The table lists the distance to the site's neighbours, change in volume per atom and substitution energy of 12 bismuth-doped crystals. All values were calculated with MACE-MPA-0+D3(BJ) in MACE 0.3.16.

```json
[
  {"crystal": "Sb2As2Te3Se3", "crystal structure": "R3m", "defect": "Bi-doped, cell of 30 atoms", "mean distance to neighbours (Å)": 3.011, "change in volume (%)": -0.677, "substitution energy (eV)": 1.11},
  {"crystal": "Sb2TeSe2", "crystal structure": "R3m", "defect": "Bi-doped, cell of 35 atoms", "mean distance to neighbours (Å)": 2.952, "change in volume (%)": 0.811, "substitution energy (eV)": -0.36},
  {"crystal": "TiSnSe4", "crystal structure": "P3m1", "defect": "Bi-doped, cell of 24 atoms", "mean distance to neighbours (Å)": 2.829, "change in volume (%)": 3.466, "substitution energy (eV)": 2.55},
  {"crystal": "MgGa2O4", "crystal structure": "spinel", "defect": "Bi-doped, cell of 28 atoms", "mean distance to neighbours (Å)": 2.194, "change in volume (%)": 5.330, "substitution energy (eV)": 5.21},
  {"crystal": "SiGeO4", "crystal structure": "C222_1", "defect": "Bi-doped, cell of 24 atoms", "mean distance to neighbours (Å)": 2.132, "change in volume (%)": 7.314, "substitution energy (eV)": 3.29},
  {"crystal": "MgZnO2", "crystal structure": "P4/mmm", "defect": "Bi-doped, +3% biaxial strain in the (001) plane, cell of 32 atoms", "mean distance to neighbours (Å)": 2.330, "change in volume (%)": 3.702, "substitution energy (eV)": 3.47},
  {"crystal": "Ga2CdSe4", "crystal structure": "I-4", "defect": "Bi-doped, cell of 35 atoms", "mean distance to neighbours (Å)": 2.830, "change in volume (%)": 1.369, "substitution energy (eV)": 1.23},
  {"crystal": "Ga3InTeSe3", "crystal structure": "P3m1", "defect": "Bi-doped, cell of 32 atoms", "mean distance to neighbours (Å)": 2.688, "change in volume (%)": 0.049, "substitution energy (eV)": 1.13},
  {"crystal": "MgSe", "crystal structure": "wurtzite", "defect": "Bi-doped, cell of 48 atoms", "mean distance to neighbours (Å)": 2.858, "change in volume (%)": 0.568, "substitution energy (eV)": 3.00},
  {"crystal": "FeAg2SnS4", "crystal structure": "Fmm2", "defect": "Bi-doped, cell of 32 atoms", "mean distance to neighbours (Å)": 2.682, "change in volume (%)": 0.749, "substitution energy (eV)": 0.62},
  {"crystal": "ZrSiGe2O8", "crystal structure": "C2/m", "defect": "Bi-doped, cell of 48 atoms", "mean distance to neighbours (Å)": 2.149, "change in volume (%)": 1.131, "substitution energy (eV)": 7.40},
  {"crystal": "HgSe", "crystal structure": "P3_221", "defect": "Bi-doped, cell of 24 atoms", "mean distance to neighbours (Å)": 2.774, "change in volume (%)": 1.123, "substitution energy (eV)": 0.81}
]
```

Bi-doped SiGeO4 has the largest change in volume per atom in the table, 7.314 %. The smallest change in volume per atom belongs to Bi-doped Sb2As2Te3Se3, with -0.677 %. As a rule, the change in volume per atom is smaller in the crystals whose distance to the site's neighbours is larger. The rule is not strict.

The trend fails for Bi-doped Ga2CdSe4 and Bi-doped FeAg2SnS4. Their distance to the site's neighbours values are 2.830 Å and 2.682 Å. Their change in volume per atom values are 1.369 % and 0.749 %. The change in volume per atom of Bi-doped Ga2CdSe4 is larger, although its distance to the site's neighbours is larger. On average, the change in volume per atom is 4.369 % for the crystals that contain oxygen, of which there are 4. It is 0.932 % for the rest. Compare Bi-doped SiGeO4 with Bi-doped ZrSiGe2O8. The distance to the site's neighbours is almost equal, 2.132 Å and 2.149 Å. But the change in volume per atom is 7.314 % for Bi-doped SiGeO4 and 1.131 % for Bi-doped ZrSiGe2O8.